# Calculated minimum direct gaps for crystals that contain lead

The following table contains calculated values: the minimum direct gaps of 11 crystals that contain lead, obtained with HSE06@PBE in GPAW 26.7.0. The geometries entering these calculations come from an earlier relaxation with rev-vdW-DF2. Of the quantities listed, only the mean atomic mass is obtained from the formula rather than from the calculations.

```
crystal    structure  minimum direct gap (eV)  mean atomic mass (u)
CdPbO2          P4mm                      3.0                  87.9
ZnPbSe2          R3m                      1.7                 107.6
SnPb2O3       P2_1/m                      2.6                  96.9
BePbSeS       P6_3mc                      2.3                  81.8
Pb2TeSe         C2/m                      1.3                 155.2
SnPb3O4         P4mm                      2.7                 100.5
Pb4TeSe2S         Cm                      1.3                 143.3
MgPbF4        Pmn2_1                      6.0                  51.2
ZnPb2I6         P3m1                      2.5                 137.9
Pb2AsI          Amm2                      0.7                 154.1
ZnPb2O3         P4mm                      2.5                  88.0
```

MgPbF4 shows the largest minimum direct gap in the table (6.0 eV), while the smallest belongs to Pb2AsI (0.7 eV). In general, a higher mean atomic mass goes together with a smaller minimum direct gap. SnPb3O4 and BePbSeS form an exception: with mean atomic mass values of 100.5 u and 81.8 u, the minimum direct gap of SnPb3O4 (2.7 eV) is larger than that of BePbSeS (2.3 eV). A mean minimum direct gap of 1.6 eV is found for the 4 crystals that contain selenium, compared with 2.9 eV for the rest.